We computed density and volume per atom with PBEsol in VASP for 8 crystals of three elements, and the table gives the results. Unlike the other columns, the mean atomic mass needs no calculation, since the formula fixes it.

| crystal | structure | density (g/cm³) | mean atomic mass (u) | volume per atom (Å³) |
|---|---|---|---|---|
| Al4CoNi2 | R-3m | 5.27 | 40.61 | 12.8 |
| MgSn2Sb2 | R-3m | 6.06 | 101.05 | 27.7 |
| SiGeSn2 | Fmm2 | 6.38 | 84.53 | 22.0 |
| NbVN2 | Imm2 | 7.45 | 42.97 | 9.6 |
| Cd3HgSe4 | Cmmm | 7.76 | 106.71 | 22.8 |
| Ta3NbO10 | P1 | 7.87 | 56.84 | 12.0 |
| Ga5Tl3C6 | Pm | 8.02 | 73.84 | 15.3 |
| AgAuSe | Fddd | 9.68 | 127.94 | 21.9 |

If you compare crystals two at a time, the one with the larger volume per atom mostly also has the higher mean atomic mass. The tendency does not hold for MgSn2Sb2 and AgAuSe. The volume per atom is 27.7 Å³ for MgSn2Sb2 and 21.9 Å³ for AgAuSe, while the mean atomic mass is 101.05 u and 127.94 u respectively, so the mean atomic mass of MgSn2Sb2 is lower.